The table lists the lattice parameter a, formation energy and Poisson's ratio of 8 crystals of space group R3m that contain oxygen, which we calculate with r2SCAN in VASP 6.6.1.

| crystal | a (Å) | formation energy (eV/atom) | Poisson's ratio |
|---|---|---|---|
| LaSbO3 | 6.59 | −2.599 | 0.368 |
| KNbO3 | 5.68 | −2.828 | 0.335 |
| ScSbO3 | 5.87 | −2.615 | 0.318 |
| CsClO3 | 6.42 | −0.853 | 0.272 |
| RbClO3 | 6.07 | −0.839 | 0.260 |
| KClO3 | 5.75 | −0.828 | 0.249 |
| RbBrO3 | 6.20 | −0.744 | 0.240 |
| Sn4S7O | 7.15 | −0.612 | 0.235 |

- Sorting by Poisson's ratio, we find that the formation energy mostly falls as the Poisson's ratio rises.
- LaSbO3 departs from this tendency. Its Poisson's ratio is higher than that of KNbO3 (0.368 against 0.335), but its formation energy is higher (−2.599 eV/atom against −2.828 eV/atom).
- The Poisson's ratio spans from 0.235 for Sn4S7O to 0.368 for LaSbO3.
- Going down the group in the series KClO3 0.249, RbClO3 0.260, CsClO3 0.272, we see the Poisson's ratio increase step by step.